Below are maximum shift of a host atom and outward shift of the neighbours of 6 lutetium vacancies. All values were calculated with r2SCAN in the unnamed code.

```
crystal	crystal structure	defect	max. shift of a host atom (Å)	mean outward shift of neighbours (Å)
LuAsO4	I4_1/amd	Lu vacancy, cell of 47 atoms	0.166	0.09
Lu2O3	Ia-3	Lu vacancy (site 2 of 2), cell of 39 atoms	0.323	0.31
Lu2AlGaB8	Amm2	Lu vacancy, cell of 23 atoms	0.223	-0.02
LuCu5	F-43m	Lu vacancy, cell of 23 atoms	0.041	-0.04
LuPd3	Cu3Au type	Lu vacancy, cell of 31 atoms	0.043	-0.04
LuVO4	I4_1/amd	Lu vacancy, cell of 35 atoms	0.141	0.08
```

A larger outward shift of the neighbours generally goes with a larger maximum shift of a host atom here, though not in every case. One exception: the outward shift of the neighbours of the Lu vacancy in LuAsO4 is larger than that of the Lu vacancy in Lu2AlGaB8, 0.09 Å against −0.02 Å, yet its maximum shift of a host atom, 0.166 Å, is smaller than 0.223 Å.